## Table of minimum direct gaps: crystals of space group Fm-3m

Using GPAW at the r2SCAN level, I obtained the minimum direct gaps of 8 crystals of space group Fm-3m, as listed below. The geometries come from a prior relaxation with PBEsol. I did not calculate the mean atomic mass. It is fixed by the chemical formula alone.

```
crystal,minimum direct gap (eV),mean atomic mass (u)
Cs2InAgF6,2.57,60.25
Cs2TiCl6,2.62,58.49
Ba2YTaO6,3.99,64.05
Na3Bi,0.29,69.49
Ba2MgWO6,3.37,57.88
Ba2LaTaO6,4.05,69.05
Ba2ScTaO6,3.62,59.66
Mg2TaAlO6,2.49,35.25
```

I find the largest minimum direct gap for Ba2LaTaO6 (4.05 eV) and the smallest for Na3Bi (0.29 eV). In this table I find no clear relation between the minimum direct gap and the mean atomic mass. Averaged over the 4 crystals that contain barium, the minimum direct gap is 3.76 eV. The remaining crystals average 1.99 eV. I find a steady rise in the minimum direct gap as one element is replaced by the next heavier one in its group: Ba2ScTaO6 3.62 eV, Ba2YTaO6 3.99 eV, Ba2LaTaO6 4.05 eV.